### Computed change in volume per atom and distance to the site's neighbours of point defects in crystals that contain indium

Each row of the table is one of 9 point defects in crystals that contain indium. The columns hold change in volume per atom and distance to the site's neighbours, and these were computed in SIESTA 5.4.2 with PBE+D3(BJ).

| crystal | crystal structure | defect | change in volume (%) | mean distance to neighbours (Å) |
|---|---|---|---|---|
| AlIn4P5 | R3m | 8.33% Zn | −2.0 | 2.374 |
| AlIn2Sb2As | P3m1 | 12.5% Cd | −0.8 | 2.688 |
| GaInCu2Se4 | I-4 | Si-doped, cell of 32 atoms | 0.3 | 2.464 |
| Ga2In2TeSe3 | P3m1 | 8.33% Cl | 0.4 | 2.737 |
| GaInAs2 | Cm | 8.33% S | 0.7 | 2.604 |
| In2AsP | Cm | 8.33% Sn | 1.3 | 2.646 |
| Cs2InAgCl6 | Fm-3m | Hg-doped, cell of 40 atoms | 1.4 | 2.716 |
| GaInTe2 | P-6m2 | 12.5% Pb | 2.3 | 2.962 |
| In5Sb2As3 | R3m | 20% Pb | 4.4 | 2.794 |

Compare the columns for distance to the site's neighbours and change in volume per atom. Where the distance to the site's neighbours is larger, the change in volume per atom is mostly larger too. The tendency does not hold everywhere. Take AlIn2Sb2As with 12.5% Cd and GaInAs2 with 8.33% S. The distance to the site's neighbours of AlIn2Sb2As with 12.5% Cd is 2.688 Å and that of GaInAs2 with 8.33% S is 2.604 Å, so AlIn2Sb2As with 12.5% Cd has the larger distance to the site's neighbours. Even so, the change in volume per atom of AlIn2Sb2As with 12.5% Cd is smaller than that of GaInAs2 with 8.33% S, −0.8 % compared with 0.7 %. Of all the crystals here, In5Sb2As3 with 20% Pb has the largest change in volume per atom, with 4.4 %. The smallest change in volume per atom is found for AlIn4P5 with 8.33% Zn, with −2.0 %.